**Summary of volume per atom, density and density of states near the Fermi level in crystals of space group P-6m2**

The table lists volume per atom, density and density of states near the Fermi level for 12 crystals of space group P-6m2, calculated with LDA in GPAW 26.7.0. Only the mean atomic mass is not a calculated quantity, as it is set by the formula. LDA usually gives volumes slightly smaller than measured, and so densities slightly too high.

| crystal | volume per atom (Å³) | density (g/cm³) | DOS within 0.2 eV of the Fermi level (states/eV per atom) | mean atomic mass (u) |
|---|---|---|---|---|
| TiMoN2 | 9.3 | 7.7 | 0.576 | 42.96 |
| MnRh3B2C2 | 9.3 | 9.1 | 0.293 | 51.16 |
| TiSiC2 | 10.9 | 3.8 | 0.113 | 24.99 |
| NiPtRu2 | 12.9 | 14.7 | 1.203 | 113.98 |
| TiAl2Ag | 15.6 | 5.6 | 0.469 | 52.43 |
| VReS4 | 15.7 | 6.4 | 0.800 | 60.90 |
| NbMoS4 | 17.5 | 5.0 | 0.423 | 52.85 |
| Li2AgAuSn2 | 18.4 | 8.4 | 0.266 | 92.69 |
| NbSbS4 | 19.4 | 4.9 | 0.623 | 57.15 |
| TaMoSb2Cl2 | 20.1 | 8.1 | 0.573 | 98.55 |
| PtTeS | 20.1 | 9.8 | 0.537 | 118.25 |
| Zn3BiAs2P | 25.3 | 5.5 | 0.156 | 83.71 |

Broadly, a crystal with a larger volume per atom also has a higher mean atomic mass. This does not hold for NbSbS4 and NiPtRu2. Although NbSbS4 has the larger volume per atom (19.4 Å³ against 12.9 Å³), its mean atomic mass of 57.15 u is lower than the 113.98 u of NiPtRu2. Mean volume per atom: 11.9 Å³ for the 3 crystals that contain titanium, 17.6 Å³ for the others.